The table lists the bulk modulus, minimum optical phonon frequency and entropy at 298 K of 10 crystals that contain oxygen, as calculated with PBEsol in Quantum ESPRESSO.

```
crystal    structure  bulk modulus (GPa)  min. optical phonon at Γ (cm⁻¹)  entropy at 298 K (J/(K·mol of atoms))
Sr3PbO         Pm-3m                46.4                             69.0                                  40.88
MoPbO4        I4_1/a                75.1                             63.6                                  26.53
RbLiO         P4/nmm                 9.6                             60.0                                  26.42
LaYO3          P-6m2               106.5                             98.5                                  24.32
BaSb2O6        P-31m                92.6                             91.8                                  21.49
CaCrO4      I4_1/amd                77.5                             59.1                                  20.22
KNbO2       P6_3/mmc               153.4                             72.2                                  18.52
GeO2            Pa-3               257.7                            177.0                                  14.21
Si2GeSnO8       Cmmm               249.8                            154.3                                  12.57
CO2         P4_32_12               132.7                            157.6                                   7.84
```

The highest minimum optical phonon frequency in the table is found for GeO2 (177.0 cm⁻¹), the lowest for CaCrO4 (59.1 cm⁻¹). A higher minimum optical phonon frequency is in general accompanied by a higher bulk modulus. One departure is seen for Sr3PbO, whose minimum optical phonon frequency of 69.0 cm⁻¹ is higher than the 59.1 cm⁻¹ of CaCrO4, while its bulk modulus of 46.4 GPa is lower than the 77.5 GPa of CaCrO4.